**Point defects in crystals that contain selenium: calculated change in volume per atom, density of states near the Fermi level and distance to the site's neighbours**

The table below lists the change in volume per atom, density of states near the Fermi level and distance to the site's neighbours of 9 point defects in crystals that contain selenium. All values were calculated with PBE in VASP 6.6.1.

```
crystal,crystal structure,defect,change in volume (%),DOS within 0.4 eV of the Fermi level (states/eV per atom),mean distance to neighbours (Å)
Cu2SeO,P-4m2,"25% H, −1.6% biaxial strain in the (001) plane",-0.462,0.4,1.8339
PdSe2,Pa-3,12.5% Cl,-0.433,0.5,2.7230
HgPt2Se3,P-3m1,25% Sb,0.914,0.2,3.0200
MgCdSn2Se4,Cmmm,12.5% Cl,2.122,0.2,3.0352
PdTeSe,P3m1,"Br-doped, cell of 27 atoms",1.678,0.5,2.7441
PtTeSe,P-3m1,"Rh-doped, cell of 24 atoms",-0.503,0.4,2.6463
NiAsSe,P2_13,"Si-doped, cell of 24 atoms",-0.932,0.5,2.3932
YSe,rock salt,"P-doped, cell of 32 atoms",-0.187,0.5,2.7434
Cd2SeS,R-3m,14.3% Br,1.012,0.1,2.9967
```

There is a general tendency for the change in volume per atom to be larger where the distance to the site's neighbours is larger. The tendency does not hold for every pair. Compare HgPt2Se3 with 25% Sb and Br-doped PdTeSe: HgPt2Se3 with 25% Sb has the larger distance to the site's neighbours (3.0200 Å against 2.7441 Å), while its change in volume per atom is smaller (0.914 % against 1.678 %). Of the crystals in the table, MgCdSn2Se4 with 12.5% Cl has the largest change in volume per atom, 2.122 %, and Si-doped NiAsSe has the smallest, -0.932 %.